# Calculated elastic constant C44, elastic constant C12 and lattice parameter a of crystals of space group P4mm that contain carbon

Below are 10 crystals of space group P4mm that contain carbon. Their elastic constant C44, elastic constant C12 and lattice parameter a were calculated using MACE-MPA-0 as implemented in MACE.

| crystal | C44 (GPa) | C12 (GPa) | a (Å) |
|---|---|---|---|
| LaB5C | 79.1 | 103 | 4.166 |
| CeB5C | 80.6 | 113 | 4.106 |
| NaTi2AsC | 2.9 | 73 | 4.000 |
| YFeBC | 0.6 | 90 | 3.616 |
| ScMnBC | 18.2 | 128 | 3.388 |
| Hf3MoC2N2 | 122.9 | 212 | 3.216 |
| Hf3CrC2N2 | 113.4 | 143 | 3.209 |
| Ta4CBr | 26.1 | 80 | 3.204 |
| HfTiCN | 155.1 | 179 | 3.158 |
| TiCr2WC2 | 121.9 | 259 | 3.022 |

The elastic constant C44 ranges from 0.6 GPa for YFeBC to 155.1 GPa for HfTiCN. The elastic constant C44 generally follows the elastic constant C12: where one is higher, the other is usually higher. The tendency does not hold for ScMnBC against LaB5C: the elastic constant C12 is higher for ScMnBC (128 GPa against 103 GPa), whereas its elastic constant C44 is lower (18.2 GPa against 79.1 GPa). TiCr2WC2 and HfTiCN go against the tendency too. Although the elastic constant C12 of TiCr2WC2 (259 GPa) is higher than that of HfTiCN (179 GPa), the elastic constant C44 of TiCr2WC2 (121.9 GPa) is lower than that of HfTiCN (155.1 GPa). The 3 crystals that contain nitrogen have a mean elastic constant C44 of 130.5 GPa, against 47.1 GPa for the rest.